# Point defects in crystals that contain silicon and their distance to the site's neighbours and change in volume per atom

Here we have 8 point defects in crystals that contain silicon, and for each one the table lists the distance to the site's neighbours and change in volume per atom, which we calculated with PET-OMat-S in UPET 0.3.1.

```
crystal   crystal structure                                                               defect  mean distance to neighbours (Å)  change in volume (%)
Pt2SiGe                  Pm                                                             12.5% Al                             2.70                  0.17
V2Si3C5                P3m1                                           Sb-doped, cell of 40 atoms                             2.09                  2.30
Si                     C2/m                                                             6.25% Al                             2.45                  2.12
Si3Ge3N8                 Cc                                            C-doped, cell of 28 atoms                             1.86                  1.11
Si7Ge                    Pm                                                              3.57% P                             2.36                 -0.74
Si2GeSn                  Pm  Pb-doped, +1.5% biaxial strain in the (010) plane, cell of 32 atoms                             2.68                  0.28
SiO2                   C2/c                                                              12.5% N                             1.67                  7.61
Ni3IrSi4                 Pm                                                             12.5% Al                             2.54                  0.71
```

- The change in volume per atom spans from -0.74 % for Si7Ge with 3.57% P up to 7.61 % for SiO2 with 12.5% N.
- Now compare distance to the site's neighbours with change in volume per atom: crystals with a larger distance to the site's neighbours mostly have a smaller change in volume per atom.
- Not every crystal fits, though. Pb-doped Si2GeSn has a distance to the site's neighbours of 2.68 Å against 2.36 Å for Si7Ge with 3.57% P, but its change in volume per atom, at 0.28 %, is larger than the -0.74 % of Si7Ge with 3.57% P.
- Take the 4 crystals that contain germanium. Their mean change in volume per atom is 0.21 %. For the remaining crystals it's 3.19 %.